Density and volume per atom of crystals of three elements

This table lists the density and volume per atom of 10 crystals of three elements, which I calculated with r2SCAN+D3(BJ) in VASP.

<table>
<tr><th>crystal</th><th>structure</th><th>density (g/cm³)</th><th>volume per atom (Å³)</th></tr>
<tr><td>ReMoSe4</td><td>Cm</td><td>8.14</td><td>20.3</td></tr>
<tr><td>TaMo3Se8</td><td>P-6m2</td><td>7.29</td><td>20.9</td></tr>
<tr><td>WMo3Se8</td><td>Pm</td><td>7.27</td><td>21.0</td></tr>
<tr><td>Hf3TiSe8</td><td>C2/m</td><td>6.92</td><td>24.3</td></tr>
<tr><td>WSnS4</td><td>P-3m1</td><td>5.93</td><td>20.1</td></tr>
<tr><td>YSbI6</td><td>R3</td><td>4.76</td><td>42.4</td></tr>
<tr><td>Al3InN4</td><td>P-43m</td><td>4.56</td><td>11.5</td></tr>
<tr><td>CsSnBr3</td><td>cubic perovskite</td><td>4.19</td><td>39.0</td></tr>
<tr><td>Al2Ge4O11</td><td>P-1</td><td>3.78</td><td>13.4</td></tr>
<tr><td>Be2Br3Cl</td><td>Cm</td><td>3.19</td><td>25.4</td></tr>
</table>

In this table I see no clear relation between the volume per atom and the density. I compute density as the mean atomic mass over the volume per atom. For a mass in u and a volume in Å³, the factor 1.6605 converts the result to g/cm³.